**Crystals of space group P3m1 compared by density of states near the Fermi level and Drude plasma energy**

VASP 6.6.1 calculations at the PBEsol level gave the density of states near the Fermi level and Drude plasma energy of 12 crystals of space group P3m1 shown in the table.

```
crystal	DOS within 0.2 eV of the Fermi level (states/eV per atom)	Drude plasma energy (eV)
In2Cu2Au	0.257	6.869
AlAg	0.279	6.776
Hf2NbCN2	0.289	6.695
GaAuPdSb	0.341	6.202
Hf2TaC2N	0.266	5.538
AuPd2Sn	0.493	5.290
Ni3PdSiGe	0.552	5.260
Ta3WC2	0.299	4.602
TiTaVC3	0.333	4.580
TaNb2WC2	0.353	4.344
AlWCO	0.429	3.537
NbAlCN	0.629	3.150
```

The density of states near the Fermi level is highest for NbAlCN (0.629 states/eV per atom) and lowest for In2Cu2Au (0.257 states/eV per atom). There is a tendency for the density of states near the Fermi level to be lower in crystals whose Drude plasma energy is higher.

One exception is AuPd2Sn. Its Drude plasma energy is higher than that of TiTaVC3 (5.290 eV against 4.580 eV), but its density of states near the Fermi level, 0.493 states/eV per atom, is higher than that of TiTaVC3, 0.333 states/eV per atom. Ni3PdSiGe and TaNb2WC2 also deviate from the trend: Ni3PdSiGe has the higher Drude plasma energy (5.260 eV against 4.344 eV), but its density of states near the Fermi level is higher (0.552 states/eV per atom against 0.353 states/eV per atom). The mean density of states near the Fermi level is 0.462 states/eV per atom for the 3 crystals that contain palladium and 0.348 states/eV per atom for all other crystals in the table.